### Density, maximum zone-centre phonon frequency without LO shift, transverse speed of sound and Poisson's ratio of crystals of space group Cmmm: calculated values

Below, 11 crystals of space group Cmmm are listed together with their density, maximum zone-centre phonon frequency without LO shift, transverse speed of sound and Poisson's ratio, which were obtained from SevenNet-l3i5 calculations in SevenNet 0.13.0.

| crystal | density (g/cm³) | max. phonon at Γ, no LO shift (cm⁻¹) | transverse speed of sound (km/s) | Poisson's ratio |
|---|---|---|---|---|
| Na6BrCl5 | 2.297 | 177 | 2.384 | 0.26 |
| Na7InO4 | 2.693 | 329 | 2.120 | 0.31 |
| SiGeO4 | 5.189 | 851 | 5.459 | 0.24 |
| TiTeO4 | 5.350 | 626 | 3.800 | 0.29 |
| ZrTeO4 | 5.577 | 621 | 3.374 | 0.32 |
| RuGeO4 | 6.338 | 699 | 3.669 | 0.33 |
| BaSr2Ru3O9 | 6.513 | 564 | 3.076 | 0.33 |
| HfTeO4 | 7.472 | 650 | 3.032 | 0.31 |
| Mn3Zn4Ni | 7.621 | 283 | 2.365 | 0.35 |
| Hg4TeSe3 | 9.412 | 138 | 1.240 | 0.38 |
| Ta3VC4 | 12.341 | 674 | 3.581 | 0.29 |

Crystals with a higher transverse speed of sound tend to have a higher maximum zone-centre phonon frequency without LO shift as well. Against the trend, a higher transverse speed of sound is found for Na6BrCl5 than for Na7InO4 (2.384 km/s and 2.120 km/s), whereas the maximum zone-centre phonon frequency without LO shift of Na6BrCl5 is lower: 177 cm⁻¹, compared with 329 cm⁻¹. Among the crystals, 7 contain oxygen. Their mean maximum zone-centre phonon frequency without LO shift is 620 cm⁻¹, against 318 cm⁻¹ for the remainder.